# Crystals of space group Cmc2_1 that contain phosphorus: lattice parameter c and formation energy

The table lists lattice parameter c and formation energy for 8 crystals of space group Cmc2_1 that contain phosphorus. All values were calculated with PBEsol in GPAW 26.7.0.

| crystal | c (Å) | formation energy (eV/atom) |
|---|---|---|
| Si2P2S | 5.90 | -0.2715 |
| Al3PN2 | 5.34 | -1.0380 |
| GaIn2P3 | 6.65 | -0.2665 |
| MoAsP | 5.12 | -0.4852 |
| Al3Sb2P | 6.86 | -0.2528 |
| WP2 | 4.96 | -0.4879 |
| Al3As2P | 6.51 | -0.4748 |
| MoP2 | 4.96 | -0.6344 |

A larger lattice parameter c mostly goes with a higher formation energy in this table. An example that breaks the trend is Al3PN2, whose lattice parameter c of 5.34 Å is larger than the 4.96 Å of WP2, but whose formation energy of -1.0380 eV/atom is lower than the -0.4879 eV/atom of WP2.